For 10 crystals that contain hafnium, the table gives volume per atom and density. The values come from PBEsol calculations run in VASP. The mean atomic mass follows directly from each formula and is not a result of the calculations.

```
crystal	structure	mean atomic mass (u)	volume per atom (Å³)	density (g/cm³)
YHf3	Cu3Au type	156.1	23.13	11.2
HfTe3	P2_1/m	140.3	27.91	8.3
Hf2B	P6_3/mmc	122.6	15.26	13.3
HfTaN2	R-3m	96.9	10.87	14.8
HfC	Pm	95.3	12.94	12.2
HfO2	R3	70.2	10.68	10.9
SrHfO3	cubic perovskite	62.8	13.73	7.6
Hf3TiO8	Cmmm	59.3	11.82	8.3
KCaHfSbO6	F-43m	47.5	12.94	6.1
HfH3	R-3c	45.4	8.28	9.1
```

The largest volume per atom in the table belongs to HfTe3, at 27.91 Å³, and the smallest to HfH3, at 8.28 Å³. Crystals with a larger volume per atom mostly have a higher mean atomic mass as well. Compare SrHfO3 with HfTaN2. SrHfO3 has the larger volume per atom, 13.73 Å³ against 10.87 Å³, and still its mean atomic mass of 62.8 u is lower than the 96.9 u of HfTaN2. Likewise, KCaHfSbO6 has a larger volume per atom than HfO2, 12.94 Å³ compared with 10.68 Å³, while its mean atomic mass is lower, with 47.5 u for KCaHfSbO6 and 70.2 u for HfO2.